Minimum direct gap, effective electron mass and effective hole mass of crystals that contain hafnium

The table gives minimum direct gap, effective electron mass and effective hole mass for 13 crystals that contain hafnium, calculated with vdW-DF-cx in SIESTA 5.4.2. The crystal structures were relaxed beforehand with PBE.

```
crystal	structure	minimum direct gap (eV)	electron mass (mₑ)	hole mass (mₑ)
ZrHfTiO6	P3m1	2.0	1.84	0.709
Hf3TiS8	P-4m2	0.3	0.18	0.284
MgHfO3	R3m	2.7	0.39	1.701
Zr3HfS8	P-4m2	0.8	0.18	0.369
HfTiCd2O6	I4/m	1.4	0.29	2.467
ZrHfPb2O6	Pmm2	2.8	0.34	0.606
CaSc2HfO6	R32	2.9	0.54	0.785
ZrHfSnO6	P3m1	2.9	0.64	0.970
Sr2CaHf2O7	I4mm	3.8	0.50	1.367
HfO2	P2_1/c	4.0	1.41	2.286
HfGe3O8	Immm	1.1	0.24	1.560
HfCd2PbO6	I4/m	0.8	0.17	3.129
ZrHf3S8	P-4m2	0.6	0.48	0.370
```

The largest effective electron mass is that of ZrHfTiO6, at 1.84 mₑ, and the smallest is that of HfCd2PbO6, at 0.17 mₑ. A larger minimum direct gap tends to go with a larger effective electron mass, though not without exceptions. Sr2CaHf2O7 and ZrHfTiO6 go against this tendency. The minimum direct gap of Sr2CaHf2O7 is 3.8 eV and that of ZrHfTiO6 is 2.0 eV, but the effective electron mass of Sr2CaHf2O7, 0.50 mₑ, is smaller than that of ZrHfTiO6, 1.84 mₑ.